### Results for crystals that contain sulfur: band gap and formation energy

Listed are 14 crystals that contain sulfur with their band gap and formation energy, as calculated in GPAW with PBEsol. Unlike the other columns, the mean atomic mass followed directly from the formula.

| crystal | structure | mean atomic mass (u) | band gap (eV) | formation energy (eV/atom) |
|---|---|---|---|---|
| Y2Ni2S3O3 | P-4m2 | 43.9 | 0.000 | -1.4857 |
| Ti2TeS3 | R-3m | 53.3 | 0.000 | -1.1752 |
| HfTiS2O2 | Cmmm | 53.7 | 0.000 | -2.1551 |
| Zr2HfSiS8 | Pmm2 | 53.8 | 0.000 | -0.9881 |
| GaIn2S3 | P-3m1 | 65.9 | 0.000 | -0.4676 |
| ZrSeS | Cm | 67.4 | 0.000 | -1.4670 |
| Zn2HgS3 | Imm2 | 71.3 | 0.943 | -0.6179 |
| Ta5NbCo2S12 | P321 | 75.0 | 0.000 | -1.1199 |
| Ru2SnSeS2 | Pc | 77.3 | 0.000 | -0.4541 |
| InAuS3 | C2/c | 81.6 | 0.399 | -0.2428 |
| Ge3SnTeSe2S | Pmm2 | 81.8 | 0.000 | -0.2367 |
| CdSn2Pb3S6 | Cmmm | 97.0 | 0.000 | -0.5092 |
| In2TeS | P4/mmm | 97.3 | 0.000 | -0.3097 |
| Cd4Te2SeS | Amm2 | 102.0 | 0.386 | -0.4641 |

In formation energy, the table spanned -2.1551 eV/atom (HfTiS2O2) to -0.2367 eV/atom (Ge3SnTeSe2S). A tendency showed between mean atomic mass and formation energy: the two mostly rose together. The comparison of Ta5NbCo2S12 with GaIn2S3 ran the other way. With 75.0 u against 65.9 u, Ta5NbCo2S12 had the higher mean atomic mass, yet its formation energy of -1.1199 eV/atom was lower than the -0.4676 eV/atom of GaIn2S3. Although HfTiS2O2 and Zr2HfSiS8 were close in mean atomic mass (53.7 u, 53.8 u), their formation energy was not: -2.1551 eV/atom for HfTiS2O2, -0.9881 eV/atom for Zr2HfSiS8. The 3 crystals that contain indium had a mean formation energy of -0.3400 eV/atom, the others one of -0.9703 eV/atom.